Table of volume per atom and density for crystals that contain cobalt

The 13 crystals that contain cobalt in the table come with their volume per atom and density. These are SCAN results from VASP. The mean atomic mass is not a calculated result. It follows from the formula.

| crystal | structure | mean atomic mass (u) | volume per atom (Å³) | density (g/cm³) |
|---|---|---|---|---|
| CaMgCo4S8 | F-43m | 39.76 | 17.5 | 3.8 |
| Co2Ni2RuSi10 | R3m | 41.14 | 13.0 | 5.3 |
| TiAlCoNi | P4mm | 48.12 | 12.2 | 6.5 |
| Ga3Co | P4_2/mnm | 67.03 | 15.0 | 7.4 |
| CoGe2 | fluorite | 68.06 | 14.5 | 7.8 |
| CoPt3Si8 | R-3m | 72.40 | 14.8 | 8.1 |
| FeCo | CsCl type | 57.39 | 11.2 | 8.5 |
| HfCo6SiGe5 | P6mm | 71.02 | 12.5 | 9.4 |
| CoAg | WC type | 83.40 | 14.2 | 9.8 |
| Co2Ni9Pt | P4/mmm | 70.10 | 10.9 | 10.7 |
| CoPtSiGe | P4mm | 88.68 | 13.3 | 11.1 |
| TaNbCo6 | P-6m2 | 78.43 | 11.5 | 11.3 |
| Ta4Co7Cu | C2/m | 99.99 | 12.3 | 13.5 |

The mean atomic mass tends to follow the density. Higher values of one mostly come with higher values of the other. The tendency does not hold for FeCo compared with CoGe2. FeCo has the higher density, 8.5 g/cm³ against 7.8 g/cm³. Its mean atomic mass of 57.39 u is still lower than the 68.06 u of CoGe2. Density is the mean atomic mass divided by the volume per atom. For CoGe2, the mean atomic mass is larger than for FeCo. But the volume per atom is also larger: 14.5 Å³ against 11.2 Å³. That difference in volume is why CoGe2 ends up less dense. The tendency also fails for Co2Ni9Pt and CoPt3Si8. Co2Ni9Pt has a higher density than CoPt3Si8 (10.7 g/cm³ vs. 8.1 g/cm³). Its mean atomic mass, however, is lower than that of CoPt3Si8 (70.10 u vs. 72.40 u). Co2Ni9Pt has the lighter atoms of the two. It is still the denser one. The atoms of CoPt3Si8 each occupy 14.8 Å³, compared with 10.9 Å³ for Co2Ni9Pt. The extra room per atom is the whole reason CoPt3Si8 is less dense. The highest density in the table belongs to Ta4Co7Cu, at 13.5 g/cm³. The lowest belongs to CaMgCo4S8, at 3.8 g/cm³.

These results say nothing about whether each crystal can actually be made. Some are known only from calculations.